We report gap between filled and empty levels and maximum shift of a host atom of 7 zirconium vacancies, all computed with PBE using Quantum ESPRESSO.

| crystal | crystal structure | defect | gap between filled and empty levels (eV) | max. shift of a host atom (Å) |
|---|---|---|---|---|
| ZrTiO4 | Pnc2 | Zr vacancy, cell of 23 atoms | 0.1 | 0.365 |
| Ba2ZrO4 | I4/mmm | Zr vacancy, cell of 34 atoms | 0.0 | 0.324 |
| ZrSiC2 | P3m1 | Zr vacancy (site 2 of 3), cell of 35 atoms | 0.0 | 0.224 |
| Zr2HfGeS8 | P-42m | Zr vacancy, cell of 23 atoms | 0.0 | 0.209 |
| Zr3HfO8 | P-4m2 | Zr vacancy (site 1 of 2), cell of 47 atoms | 0.3 | 0.188 |
| ZrSO | P4/nmm | Zr vacancy, cell of 23 atoms | 0.0 | 0.175 |
| ZrHfTiSe6 | – | Zr vacancy, sheet, cell of 35 atoms | 0.0 | 0.123 |

Extremes of maximum shift of a host atom: the Zr vacancy in ZrTiO4 at 0.365 Å and the Zr vacancy in ZrHfTiSe6 at 0.123 Å. The gap between filled and empty levels appears unrelated to the maximum shift of a host atom within this set. The mean maximum shift of a host atom is 0.173 Å for the 3 crystals that contain hafnium and 0.272 Å for all others.